## Lattice parameter a and density of crystals of space group P2/m that contain phosphorus

For 8 crystals of space group P2/m that contain phosphorus we compute the lattice parameter a and density with PBE, using CP2K, and collect the results in the table below. Unlike the other columns, the mean atomic mass requires no calculation, since the formula determines it.

```
crystal    mean atomic mass (u)   a (Å)  density (g/cm³)
V2PNO                        33  5.2610             3.62
AlSbP2F2                     41  5.0689             3.49
AlSbP2Cl2                    47  4.9223             3.36
Y4PClO4                      49  6.6312             4.71
Nb2PNO                       49  5.4581             4.59
CaZn2AsP                     55  4.6432             4.09
SnPbP2                       97  7.3467             5.64
LuScBiP                     115  6.9208             7.94
```

- On the whole, the density grows with the lattice parameter a, although the trend admits exceptions.
- Compare AlSbP2F2 with CaZn2AsP. The lattice parameter a of AlSbP2F2 is larger (5.0689 Å against 4.6432 Å), while its density is lower (3.49 g/cm³ against 4.09 g/cm³).
- SnPbP2 shows the largest lattice parameter a in the table (7.3467 Å), while CaZn2AsP shows the smallest (4.6432 Å).

As a rule, PBE yields slightly larger volumes than measurement and therefore slightly smaller densities.